Using UPET 0.3.1, the Debye temperature, elastic constant C33 and longitudinal speed of sound of 20 crystals of space group R-3m were calculated with PET-OMat-S. The results are tabulated below.

```
crystal      elastic Debye temperature (K)  C33 (GPa)  longitudinal speed of sound (km/s)
CdPb3Se2S2                             169      77.39                               3.173
AuPO2                                  268     278.28                               4.322
GdYP2                                  353     130.37                               5.176
CuIr                                   340     333.29                               4.717
TiNb3Al4Ru8                            470     357.67                               6.398
Li4SeS                                 444      74.94                               5.685
Pb5SeS4                                203      68.87                               3.316
Ge2TeSe                                264      78.09                               4.009
Nb7Fe6                                 347     191.52                               5.195
GaAlN2                                 823     520.86                               8.587
AlCu2Pt                                326     279.89                               4.669
NaAgCl2                                180      42.63                               3.412
Rh4SiAs                                354     243.83                               5.439
HgAsSe2                                147      72.49                               3.009
NiCuRu2                                446     368.19                               5.814
HfSi5N8                                926     477.02                               9.614
LaCo2Si                                280     133.62                               4.253
NiAgRu2                                385     308.95                               5.325
MnFe3                                  468     309.49                               5.820
ZrV4N5                                 668     388.03                               8.085
```

Of the listed crystals, GaAlN2 has the highest elastic constant C33, at 520.86 GPa, and NaAgCl2 the lowest, at 42.63 GPa. Crystals with a higher elastic constant C33 mostly have a higher longitudinal speed of sound as well. Not all crystals follow this pattern. For AuPO2, the elastic constant C33 is 278.28 GPa and thus higher than the 74.94 GPa of Li4SeS, while the longitudinal speed of sound of AuPO2 (4.322 km/s) is lower than that of Li4SeS (5.685 km/s). A second departure is seen between CuIr and Rh4SiAs. The elastic constant C33 is higher for CuIr (333.29 GPa) than for Rh4SiAs (243.83 GPa), whereas the longitudinal speed of sound is lower for CuIr (4.717 km/s) than for Rh4SiAs (5.439 km/s). The mean elastic constant C33 is 461.97 GPa for the 3 crystals that contain nitrogen and 197.03 GPa for all others.